The table below lists the formation energy and volume per atom of 19 crystals of space group I4_1/amd. I calculated all values with MACE-MPA-0 in MACE 0.3.16.

```
crystal	formation energy (eV/atom)	volume per atom (Å³)
SrSi2	-0.36	22.7
BaAu2O2	-1.21	19.3
CoNiSi4	-0.45	13.1
CaAg2O2	-1.24	16.1
NbBS4	-0.56	17.8
ScAgSe2	-1.05	22.8
YInN2	-0.73	13.9
ScAlN2	-1.49	10.0
ZrS2	-1.42	24.0
YAsO4	-2.54	13.7
ZnAg2O4	-0.47	13.8
LuNbO4	-3.20	14.4
HfNbO4	-3.03	10.8
TiS2	-1.14	20.0
CaZnO2	-2.24	12.2
TaNbN2	-0.92	11.1
ZrO2	-3.51	15.0
Li4PbN2	-0.16	13.7
SrLi4N2	-0.47	13.9
```

Knowing the volume per atom of a crystal in this table does not help much in guessing its formation energy. Nearly equal volumes per atom need not mean similar formation energies. YAsO4 has 13.7 Å³ and −2.54 eV/atom, ZnAg2O4 has 13.8 Å³ and −0.47 eV/atom.